We calculate the minimum direct gap and mean nearest-neighbour distance of 13 crystals that contain titanium with PBE, using VASP, and collect the results below.

```
crystal     structure  minimum direct gap (eV)  mean nearest-neighbour distance (Å)
Mg2TiO4        spinel                      4.4                                1.926
MgTi2CdO6          R3                      3.3                                1.941
Mg2TiGeO6          R3                      3.2                                1.918
Zr2HfTiO8        Amm2                      2.9                                2.008
ZrTi2GeO8          P2                      2.7                                1.941
Ti3Si3N8          P-6                      2.1                                1.799
BaSr2Ti3O9     P4/mmm                      2.1                                2.139
SrTi2SnO6      P4/mmm                      1.7                                2.133
HfTi2Pb3O9     P4/mmm                      1.7                                2.151
Na2TiPbO4       I-4m2                      1.3                                2.148
Ti2SnPbO6         R32                      1.1                                2.109
CaTiTeO2       P4/mmm                      0.8                                2.344
TiZnTl2S4        C2/m                      0.5                                2.590
```

The minimum direct gap ranges from 0.5 eV for TiZnTl2S4 up to 4.4 eV for Mg2TiO4. The mean nearest-neighbour distance and the minimum direct gap mostly move in opposite directions across the table. The trend fails for MgTi2CdO6 against Ti3Si3N8: MgTi2CdO6 leads in mean nearest-neighbour distance (1.941 Å against 1.799 Å), but its minimum direct gap is larger (3.3 eV against 2.1 eV). Ti2SnPbO6 and HfTi2Pb3O9 form another counterexample. HfTi2Pb3O9 carries the larger mean nearest-neighbour distance of the two, 2.151 Å to 2.109 Å, yet HfTi2Pb3O9 ends up with a larger minimum direct gap, 1.7 eV versus 1.1 eV.